## Calculated electronic permittivity, lattice thermal conductivity at 300 K and heat capacity at 300 K of crystals that contain zirconium

Below are 8 crystals that contain zirconium with their electronic permittivity, lattice thermal conductivity at 300 K and heat capacity at 300 K, calculated with PBEsol using VASP.

\begin{tabular}{lrrr}
\hline
crystal & electronic relative permittivity & lattice thermal conductivity at 300 K (W/(m K)) & isobaric heat capacity at 300 K (J/(K·mol of atoms)) \\
\hline
ZrSiO4 (I4\_1/amd) & 4.186 & 20.3 & 16.8 \\
ZrO2 (I4\_1/amd) & 4.476 & 11.5 & 19.2 \\
Zr2SiGeO8 (I-4) & 4.758 & 10.7 & 17.4 \\
ZrHf3O8 (I-42m) & 5.250 & 3.9 & 19.4 \\
Zr3HfO8 (I-42m) & 5.481 & 3.9 & 19.4 \\
ZrPtGe (half-Heusler) & 17.244 & 15.3 & 23.8 \\
ZrCoSb (half-Heusler) & 18.215 & 23.8 & 23.5 \\
ZrCoBi (half-Heusler) & 20.108 & 17.4 & 23.8 \\
\hline
\end{tabular}

As a rule, a higher electronic permittivity comes with a higher heat capacity at 300 K here, with some exceptions. Compare Zr2SiGeO8 and ZrO2. The electronic permittivity is 4.758 for Zr2SiGeO8 and 4.476 for ZrO2, so Zr2SiGeO8 has the higher electronic permittivity. Still, its heat capacity at 300 K of 17.4 J/(K·mol of atoms) is lower than the 19.2 J/(K·mol of atoms) of ZrO2.